**Density of states near the Fermi level and maximum shift of a host atom of point defects in crystals that contain zirconium**

The following table gives the density of states near the Fermi level and maximum shift of a host atom for 9 point defects in crystals that contain zirconium. Every entry is the result of an r2SCAN+D3(BJ) calculation performed with the unnamed code.

| crystal | crystal structure | defect | DOS within 0.4 eV of the Fermi level (states/eV per atom) | max. shift of a host atom (Å) |
|---|---|---|---|---|
| ZrTa5C6 | P-3m1 | C vacancy (site 1 of 3), cell of 47 atoms | 0.28 | 0.044 |
| Zr5S8 | R-3m | Zr vacancy (site 2 of 3), cell of 25 atoms | 0.24 | 0.074 |
| Zr3Te2 | I4/mmm | Te vacancy, cell of 24 atoms | 0.68 | 0.076 |
| Zr2TaGe2 | P4/mbm | Ge-on-Zr antisite, cell of 40 atoms | 0.44 | 0.108 |
| ZrTi2N3 | I4/mmm | Ti vacancy, cell of 29 atoms | 0.27 | 0.165 |
| ZrMoS4 | P-6m2 | S-on-Mo antisite, cell of 54 atoms | 0.27 | 0.244 |
| ZrTiH2 | Pmmm | Zr vacancy, cell of 31 atoms | 0.55 | 0.272 |
| Zr3TiTe7Se | P3m1 | Zr vacancy (site 3 of 3), cell of 35 atoms | 0.42 | 0.943 |
| Zr3PtTe4S4 | Pm | Zr vacancy (site 2 of 3), cell of 23 atoms | 0.26 | 2.155 |

Of the crystals in the table, the Te vacancy in Zr3Te2 has the highest density of states near the Fermi level, 0.68 states/eV per atom, and the Zr vacancy in Zr5S8 the lowest, 0.24 states/eV per atom. The maximum shift of a host atom gives little indication of the density of states near the Fermi level here. The two do not appear to be related in any clear way. The mean density of states near the Fermi level is 0.26 states/eV per atom for the 3 crystals that contain sulfur and 0.44 states/eV per atom for all the others.